**Band gap and formation energy across a set of crystals of space group P2/m that contain sulfur**

Each row of the table belongs to one of 8 crystals of space group P2/m that contain sulfur and gives band gap and formation energy, calculated with PBE in Quantum ESPRESSO.

\begin{tabular}{lrr}
\hline
crystal & band gap (eV) & formation energy (eV/atom) \\
\hline
Pb4TeSeS2 & 0.3 & -0.50 \\
Pb6SeS5 & 0.4 & -0.56 \\
PdPtS2 & 0.0 & -0.40 \\
Hg4Te2SeS & 0.0 & 0.01 \\
ZrHfNb2S8 & 0.0 & -0.90 \\
Nb2S5 & 0.0 & -0.61 \\
Pb6Te2SeS3 & 0.2 & -0.47 \\
Pb4Te2SeS & 0.6 & -0.47 \\
\hline
\end{tabular}

Taking the 4 crystals that contain lead as one group, their mean band gap is 0.4 eV, against 0.0 eV for the rest. Across the table, the band gap and the formation energy vary without a clear connection.